### Overview of formation energy, volume per atom and density in crystals of space group R3m

For 6 crystals of space group R3m, the formation energy, volume per atom and density were calculated with LDA using SIESTA, and the results are given below. The mean atomic mass is not a calculated result but follows from the formula.

\begin{tabular}{lrrrr}
\hline
crystal & formation energy (eV/atom) & volume per atom (Å³) & density (g/cm³) & mean atomic mass (u) \\
\hline
TiTa2Co9 & -0.351 & 11.031 & 11.793 & 78.3 \\
TiMoGe & 0.067 & 16.915 & 7.083 & 72.1 \\
In2Cd3O6 & -1.604 & 14.525 & 6.889 & 60.3 \\
Cd2SnPb2S5 & -0.649 & 22.482 & 6.782 & 91.8 \\
Nb3ReS8 & -1.284 & 17.498 & 5.705 & 60.1 \\
MnZnTe2 & 0.141 & 27.890 & 5.589 & 93.9 \\
\hline
\end{tabular}

Crystals with a larger volume per atom mostly have a lower density, though not without exception. Compare TiMoGe and In2Cd3O6: the volume per atom is 16.915 Å³ for TiMoGe and 14.525 Å³ for In2Cd3O6, yet the density of TiMoGe, 7.083 g/cm³, is higher than that of In2Cd3O6, 6.889 g/cm³. Density equals the mean atomic mass divided by the volume per atom. With mass in u and volume in Å³, multiplying the ratio by 1.6605 gives g/cm³.